**Calculated ionisation energy, band gap and electron affinity of films that contain silicon**

The table gives ionisation energy, band gap and electron affinity for 7 films that contain silicon, calculated with MS2 in VASP. The structures had been relaxed beforehand with PBE.

| crystal | crystal structure | film | ionisation energy (eV) | band gap (eV) | electron affinity (eV) |
|---|---|---|---|---|---|
| HfSiO4(010) | Cmmm | 13.1 Å | 7.38 | 1.81 | 5.6 |
| Si3N4(0001) | P6_3/m | 5.9 Å | 6.25 | 2.55 | 3.7 |
| Mg4SiGe(11-20) | R-3m | 9.0 Å | 3.94 | 0.77 | 3.2 |
| TiSiC2(11-20) | P3m1 | 9.7 Å | 4.27 | 1.14 | 3.1 |
| Si4GeSn(100) | Imm2 | 4.0 Å, H-capped | 5.05 | 1.97 | 3.1 |
| SiGeO4(010) | P2_12_12 | 7.0 Å | 7.44 | 3.08 | 4.4 |
| SiO2(100) | rutile | 4.2 Å | 9.14 | 5.02 | 4.1 |

As a rule, though with exceptions, a crystal with a larger band gap here also has a higher ionisation energy. Si3N4(0001) and HfSiO4(010) are an exception. The band gap of Si3N4(0001), 2.55 eV, exceeds that of HfSiO4(010), 1.81 eV, yet the ionisation energy of Si3N4(0001) is lower: 6.25 eV against 7.38 eV.